Calculated Grüneisen parameter, Poisson's ratio and maximum zone-centre phonon frequency without LO shift for crystals that contain tantalum

The table lists the Grüneisen parameter, Poisson's ratio and maximum zone-centre phonon frequency without LO shift of 10 crystals that contain tantalum, calculated with PBEsol in Quantum ESPRESSO.

```json
[
  {"crystal": "TaAs (I4_1md)", "Grüneisen parameter at 300 K": 1.506, "Poisson's ratio": 0.2685, "max. phonon at Γ, no LO shift (cm⁻¹)": 257.1},
  {"crystal": "TaAl (Cmmm)", "Grüneisen parameter at 300 K": 1.560, "Poisson's ratio": 0.3164, "max. phonon at Γ, no LO shift (cm⁻¹)": 308.6},
  {"crystal": "TiTaAl2 (Pmmm)", "Grüneisen parameter at 300 K": 1.461, "Poisson's ratio": 0.2849, "max. phonon at Γ, no LO shift (cm⁻¹)": 321.1},
  {"crystal": "TaGaNi2 (Heusler)", "Grüneisen parameter at 300 K": 2.324, "Poisson's ratio": 0.4019, "max. phonon at Γ, no LO shift (cm⁻¹)": 199.8},
  {"crystal": "YTaO4 (I4_1/amd)", "Grüneisen parameter at 300 K": 0.599, "Poisson's ratio": 0.3595, "max. phonon at Γ, no LO shift (cm⁻¹)": 925.5},
  {"crystal": "TaW (Fd-3m)", "Grüneisen parameter at 300 K": 1.716, "Poisson's ratio": 0.3520, "max. phonon at Γ, no LO shift (cm⁻¹)": 199.9},
  {"crystal": "KTaO3 (cubic perovskite)", "Grüneisen parameter at 300 K": 1.484, "Poisson's ratio": 0.2368, "max. phonon at Γ, no LO shift (cm⁻¹)": 536.4},
  {"crystal": "Rb3TaO8 (I-42m)", "Grüneisen parameter at 300 K": 1.710, "Poisson's ratio": 0.3034, "max. phonon at Γ, no LO shift (cm⁻¹)": 901.8},
  {"crystal": "TaMo3 (P4/mmm)", "Grüneisen parameter at 300 K": 1.573, "Poisson's ratio": 0.3071, "max. phonon at Γ, no LO shift (cm⁻¹)": 256.6},
  {"crystal": "Ta3Au (Pm-3n)", "Grüneisen parameter at 300 K": 2.018, "Poisson's ratio": 0.3457, "max. phonon at Γ, no LO shift (cm⁻¹)": 208.5}
]
```

The maximum zone-centre phonon frequency without LO shift is highest for YTaO4, at 925.5 cm⁻¹, and lowest for TaGaNi2, at 199.8 cm⁻¹. The maximum zone-centre phonon frequency without LO shift and the Grüneisen parameter tend to move in opposite directions: a higher maximum zone-centre phonon frequency without LO shift usually comes with a smaller Grüneisen parameter. The tendency does not hold for Rb3TaO8 and TaAs. Although Rb3TaO8 has a higher maximum zone-centre phonon frequency without LO shift (901.8 cm⁻¹ against 257.1 cm⁻¹), its Grüneisen parameter of 1.710 is larger than the 1.506 of TaAs. For the 3 entries that contain oxygen, the mean maximum zone-centre phonon frequency without LO shift comes to 787.9 cm⁻¹. The other entries average 250.2 cm⁻¹.